### Table of maximum gap near the Fermi level and maximum atomic spin moment for point defects in crystals that contain fluorine

Calculated with LDA in GPAW: maximum gap near the Fermi level and maximum atomic spin moment for 12 point defects in crystals that contain fluorine. All structures had been relaxed with PBE before these calculations.

```
crystal  crystal structure                                                               defect  max. gap near the Fermi level (eV)  max. spin moment of an atom (μB)
KNaTiF6              F-43m                                           Ba-doped, cell of 36 atoms                               4.905                              0.21
GaF3                  R-3c                                         Ga vacancy, cell of 31 atoms                               3.510                              0.36
MgHgF4                Cmmm   S-doped, −0.8% biaxial strain in the (100) plane, cell of 24 atoms                               1.179                              0.42
LiMnF3              P6_322                                    Cu interstitial, cell of 31 atoms                               0.806                              4.45
AlF3                  R-3c                                     F interstitial, cell of 33 atoms                               6.482                              0.56
LiF              rock salt                                         Li vacancy, cell of 31 atoms                               8.613                              0.06
CaZnF4              I4_1/a                                          F vacancy, cell of 23 atoms                               3.453                              0.28
KSrCO3F               Amm2  Bi-doped, +2% biaxial strain in the (11-20) plane, cell of 28 atoms                               2.617                              0.30
Na2LiF3              P-3m1                                         Li vacancy, cell of 23 atoms                               6.336                              0.11
LiBiF6                 R-3                                           Hf-doped, cell of 32 atoms                               4.700                              0.11
MgF2              P4_2/mnm                                     H interstitial, cell of 25 atoms                               3.283                              0.23
LiPF6                  R-3   Ge-doped, +3% biaxial strain in the (0001) plane, cell of 32 atoms                               6.506                              0.09
```

Maximum atomic spin moment tends to be smaller where maximum gap near the Fermi level is larger. One exception: the maximum gap near the Fermi level of the F interstitial in AlF3 is larger than that of the H interstitial in MgF2, 6.482 eV against 3.283 eV, yet its maximum atomic spin moment, 0.56 μB, is larger than 0.23 μB. The maximum gap near the Fermi level of the Li vacancy in LiF, 8.613 eV, is the largest in the table. That of the Cu interstitial in LiMnF3, 0.806 eV, is the smallest.